Results for crystals of three elements (density, mean nearest-neighbour distance, band gap and formation energy)

Here are 11 crystals of three elements. For each I give the density, mean nearest-neighbour distance, band gap and formation energy as I calculated them at the SCAN level with VASP 6.6.1.

| crystal | structure | density (g/cm³) | mean nearest-neighbour distance (Å) | band gap (eV) | formation energy (eV/atom) |
|---|---|---|---|---|---|
| NiPdGe | P4/nmm | 9.872 | 2.379 | 0.00 | -0.512 |
| Al2Cu3Ag | P3m1 | 7.196 | 2.564 | 0.00 | -0.066 |
| Nb3Al2Mo3 | R32 | 7.927 | 2.602 | 0.00 | -0.242 |
| Hf3Nb2O10 | I4/mmm | 9.272 | 2.172 | 0.00 | -3.277 |
| AuIrGe2 | Pmn2_1 | 13.550 | 2.458 | 0.00 | -0.164 |
| Cd2TeS | P3m1 | 5.354 | 2.616 | 0.36 | -0.576 |
| K2ZnO2 | Immm | 3.352 | 2.263 | 0.78 | -1.331 |
| GeSn2N4 | P2_1/m | 5.693 | 1.927 | 0.85 | 0.130 |
| YAlN2 | R-3m | 5.255 | 2.204 | 1.06 | -1.517 |
| In6WO12 | R-3 | 7.558 | 2.019 | 2.60 | -1.948 |
| KLiSe | P4/nmm | 2.856 | 2.866 | 3.21 | -1.400 |

I see a general trend: a higher density usually comes with a smaller band gap. In6WO12 and Cd2TeS don't fit the trend. Although In6WO12 has the higher density (7.558 g/cm³ versus 5.354 g/cm³), its band gap is larger: 2.60 eV against 0.36 eV.